# Computed density of states near the Fermi level and work function of films that contain aluminium

Scope: 10 films that contain aluminium. Quantities: density of states near the Fermi level and work function. All were calculated with optB88-vdW in VASP. Structures were not relaxed in these runs. They had been relaxed earlier with PBE.

```
crystal           crystal structure                    film  DOS within 0.2 eV of the Fermi level (states/eV per atom)  work function (eV)
AlRh(110)                 CsCl type                  10.6 Å                                                        0.4                 5.1
AlPt(110)                 CsCl type                   6.6 Å                                                        0.4                 4.9
Al5Co2(100)                    C2/m                   8.4 Å                                                        0.4                 4.5
AlNi(11-20)                    R-3m                   8.2 Å                                                        0.6                 4.5
Al2Cu(0001)               CdI2 type                  18.7 Å                                                        0.4                 4.3
AlAg(11-20)                    R-3m                   5.9 Å                                                        0.3                 4.2
CaYAl4Si4(11-20)                  –   8 Å, Y at the surface                                                        0.5                 4.1
TiTaAlC(11-20)                  R3m                   7.7 Å                                                        0.6                 3.9
LaMgAlAu(110)                 F-43m                   7.6 Å                                                        0.8                 3.7
La9Al2In(111)                     –  9 Å, Al at the surface                                                        1.4                 3.3
```

- The density of states near the Fermi level ranges from 0.3 states/eV per atom for AlAg(11-20) to 1.4 states/eV per atom for La9Al2In(111).
- Sorting by work function roughly reverses the order by density of states near the Fermi level. A larger work function mostly means a lower density of states near the Fermi level.
- An exception: AlRh(110) has a larger work function than AlAg(11-20) (5.1 eV, 4.2 eV), but a higher density of states near the Fermi level (0.4 states/eV per atom, 0.3 states/eV per atom).